# Crystals that contain oxygen and their calculated degrees of spin polarisation near the Fermi level

Calculations with LDA in FLEUR yielded the degrees of spin polarisation near the Fermi level of 12 crystals that contain oxygen, which are listed below. Structural relaxation had been carried out beforehand using PBE. The mean atomic mass is not a calculated quantity but follows directly from the chemical formula.

```
crystal           structure  degree of spin polarisation (%)  mean atomic mass (u)
TiAl3O6                  R3                            99.99                    22
VMnO4                  Cmmm                            31.96                    28
Ca2NbVO6             P4/mmm                            11.09                    32
FeO               rock salt                            82.95                    36
CoO               rock salt                            69.23                    37
CaRuO3     cubic perovskite                            14.99                    38
Mn2CoSnO6                R3                            87.79                    38
SrCaRu2O6            P4/mmm                            11.86                    43
TaVO4                  Cmmm                            89.75                    49
NdCoO3     cubic perovskite                            56.57                    50
NdRuO3     cubic perovskite                            76.52                    59
NbRuPb2O6              I4/m                            25.18                    70
```

Of all entries, TiAl3O6 shows the highest degree of spin polarisation near the Fermi level, 99.99 %, and Ca2NbVO6 the lowest, 11.09 %. In the present data, the degree of spin polarisation near the Fermi level gives no reliable indication of the mean atomic mass. Those 3 crystals that contain calcium show a mean degree of spin polarisation near the Fermi level of 12.65 %, whereas the others show 68.88 %.